### Values of transverse speed of sound and elastic constant C44 for a set of crystals of four elements

For 8 crystals of four elements, I calculated the transverse speed of sound and elastic constant C44 with PET-OMAD-S in UPET, and the results are in the table below.

| crystal | structure | transverse speed of sound (km/s) | C44 (GPa) |
|---|---|---|---|
| Ta4NbVN6 | P-6 | 3.763 | 193 |
| HfGeSnC | P3m1 | 2.239 | 33 |
| AlGa3InAs5 | R3m | 2.545 | 29 |
| TaW5CN5 | P3m1 | 1.374 | 39 |
| CdHgTeSe | R3m | 1.322 | 10 |
| HfTi3CN3 | Pm-3m | 4.650 | 135 |
| Pd2Pt2SiGe3 | I4mm | 1.911 | 55 |
| ZrCu2WO6 | R-3 | 3.100 | 72 |

- Of all the crystals here, Ta4NbVN6 has the highest elastic constant C44 (193 GPa) and CdHgTeSe the lowest (10 GPa).
- There is a tendency for a higher transverse speed of sound to come with a higher elastic constant C44.
- Compare AlGa3InAs5 with TaW5CN5. The transverse speed of sound of AlGa3InAs5 is higher (2.545 km/s against 1.374 km/s), and still its elastic constant C44 of 29 GPa is lower than that of TaW5CN5, which is 39 GPa.
- Averaged over the 3 crystals that contain nitrogen, the elastic constant C44 comes to 122 GPa. For the rest it is 40 GPa.